The table lists shear modulus, band gap and transverse speed of sound for 9 crystals of space group R3m. All values are calculated with PBE in VASP 6.6.1.

```
crystal     shear modulus (GPa)  band gap (eV)  transverse speed of sound (km/s)
Nb2MnCoSb2                   77           0.30                               3.0
AlBSbP                       58           0.76                               3.8
MgSnN2                       55           0.00                               3.3
Ga2CS                        50           0.92                               3.3
Al2CuAg                      39           0.00                               2.5
NbCu3Se3S                    23           1.40                               2.1
LaScSb2O6                    17           3.39                               1.9
Li2Ag                        10           0.00                               1.6
Mg2AsI                        8           0.72                               1.6
```

Mean band gap: 1.48 eV for the 3 crystals that contain antimony, 0.51 eV for the rest. Between shear modulus and band gap there is no clear trend in these data.